Effective electron masses of crystals of space group P3m1 that contain phosphorus

The table below lists the effective electron masses of 7 crystals of space group P3m1 that contain phosphorus, calculated with r2SCAN in VASP 6.6.1. Prior to these calculations, the geometries were relaxed using another method, PBEsol. The column with the mean atomic mass is derived from the formula, not from the calculated results.

```
crystal    electron mass (mₑ)  mean atomic mass (u)
LiCrPBr                  0.92                    42
Al3As2P                  0.32                    44
Al3P2N                   0.21                    26
GaIn2As2P                0.04                    80
AlInSbP                  0.11                    74
CaMg2BiP                 0.38                    66
Ga6As5P                  0.07                    69
```

Of all entries, LiCrPBr has the largest effective electron mass, at 0.92 mₑ, while GaIn2As2P has the smallest effective electron mass, at 0.04 mₑ. Effective electron mass and mean atomic mass run roughly against each other: the crystals with a larger effective electron mass mostly have a lower mean atomic mass. A counterexample is given by CaMg2BiP and Al3P2N. Although CaMg2BiP has the larger effective electron mass (0.38 mₑ against 0.21 mₑ), a higher mean atomic mass is obtained for it (66 u against 26 u).